Calculated values of mean nearest-neighbour distance and surface energy follow for 19 films with (100) faces. Method: PBEsol. Program: unnamed code.

```
crystal         crystal structure    film  mean nearest-neighbour distance (Å)  surface energy (J/m²)
WMo5(100)                    P2/m   8.1 Å                                 2.56                    3.4
Ta2Si(100)                 I4/mcm   9.2 Å                                 2.58                    3.4
TiMo(100)                    Cmmm   6.3 Å                                 2.55                    2.8
Fe2Ni(100)                   C2/m  18.4 Å                                 2.44                    2.5
TiSiGe(100)                  C2/c   6.4 Å                                 2.55                    1.8
NiPtSi(100)                 I-4m2   7.8 Å                                 2.34                    1.8
ZrTi5N6(100)                 C2/m  12.8 Å                                 2.08                    1.7
CaRuO3(100)                  Pnma   5.5 Å                                 1.99                    1.3
KMnCoAs2(100)               I-4m2   5.7 Å                                 2.50                    1.1
Ca4As2O(100)               I4/mmm   6.7 Å                                 2.55                    1.0
ZrSO(100)                  P4/nmm  10.7 Å                                 2.29                    1.0
Ba2SnPbO6(100)               I4/m   8.9 Å                                 2.16                    1.0
LiSc(100)                  P4/nmm   4.8 Å                                 2.95                    0.9
FeCoTe2(100)                 Imm2   9.8 Å                                 2.45                    0.8
LiInO2(100)              I4_1/amd   4.3 Å                                 2.13                    0.8
ZrSe2(100)                 P2_1/c  12.8 Å                                 2.60                    0.5
Cd4HgTe5(100)                 I-4  20.5 Å                                 2.76                    0.5
CsAg3S2(100)                 C2/m  14.6 Å                                 2.61                    0.5
KAgSb2S4(100)                  C2  13.6 Å                                 2.53                    0.1
```

Knowing the mean nearest-neighbour distance of a crystal in this table says little about its surface energy. The smallest mean nearest-neighbour distance is that of CaRuO3(100), 1.99 Å. The largest is that of LiSc(100), 2.95 Å.